# Debye temperature, shear modulus and bulk modulus for a set of crystals that contain tellurium

Table contents: Debye temperature, shear modulus and bulk modulus of 13 crystals that contain tellurium, from Stillinger-Weber calculations performed with LAMMPS 22 Jul 2025.

| crystal | structure | elastic Debye temperature (K) | shear modulus (GPa) | bulk modulus (GPa) |
|---|---|---|---|---|
| Zn6Cd6Te2SeS9 | P31m | 317.02 | 37.0 | 76 |
| Zn2Cd2TeSeS2 | P-42_1m | 286.07 | 33.0 | 66 |
| ZnCd3Te3S | R3m | 215.29 | 22.9 | 50 |
| Cd8Te6SeS | F-43m | 207.14 | 22.6 | 46 |
| Cd10Te8SeS | Pm | 203.06 | 22.0 | 45 |
| Cd2HgTe2S | Imm2 | 192.41 | 21.0 | 48 |
| Cd4HgTe4S | Imm2 | 190.27 | 20.4 | 47 |
| Cd6TeSe3S2 | P2 | 204.32 | 19.1 | 56 |
| CdHg2Te2S | Imm2 | 170.48 | 18.5 | 47 |
| Zn2CdHg3Te6 | Cm | 165.59 | 17.3 | 46 |
| HgCdTe2 | Cm | 161.28 | 17.1 | 42 |
| Hg5Te2Se2S | Imm2 | 154.98 | 16.7 | 49 |
| ZnHg2Te3 | Cc | 155.62 | 16.1 | 46 |

In most cases the Debye temperature is higher where the shear modulus is higher. For Cd2HgTe2S and Cd6TeSe3S2 the trend does not hold: Cd2HgTe2S has the higher shear modulus (21.0 GPa, 19.1 GPa for Cd6TeSe3S2), and its Debye temperature of 192.41 K is lower than the 204.32 K of Cd6TeSe3S2. The highest Debye temperature is found for Zn6Cd6Te2SeS9, the lowest Debye temperature for Hg5Te2Se2S.